### Calculated densities of states near the Fermi level of crystals that contain platinum

Using Quantum ESPRESSO with PBEsol, we computed densities of states near the Fermi level for 13 crystals that contain platinum. The values follow. The mean atomic mass is taken from the formula rather than computed.

| crystal | DOS within 0.2 eV of the Fermi level (states/eV per atom) | mean atomic mass (u) |
|---|---|---|
| PdPtSi (P-62m) | 0.179 | 109.9 |
| CoPtSiGe (Pm) | 0.240 | 88.7 |
| Ag4Pt (Im-3m) | 0.266 | 125.3 |
| PtGe2 (Pnnm) | 0.367 | 113.4 |
| Ga3Pt (Pm-3n) | 0.392 | 101.1 |
| Sr2CdPt2 (Immm) | 0.441 | 135.6 |
| TiAl3CuPt (Amm2) | 0.466 | 64.6 |
| PtO2 (P4_2/mnm) | 0.500 | 75.7 |
| SrPt5 (P6/mmm) | 0.577 | 177.2 |
| FePtB2 (I-4m2) | 0.624 | 68.1 |
| PtS (wurtzite) | 0.675 | 113.6 |
| SrPtRu (Imma) | 0.709 | 127.9 |
| CoNiPt (P4/nmm) | 1.206 | 104.2 |

Here the mean atomic mass and the density of states near the Fermi level are not clearly related. CoNiPt shows the highest density of states near the Fermi level here (1.206 states/eV per atom), while PdPtSi shows the lowest (0.179 states/eV per atom).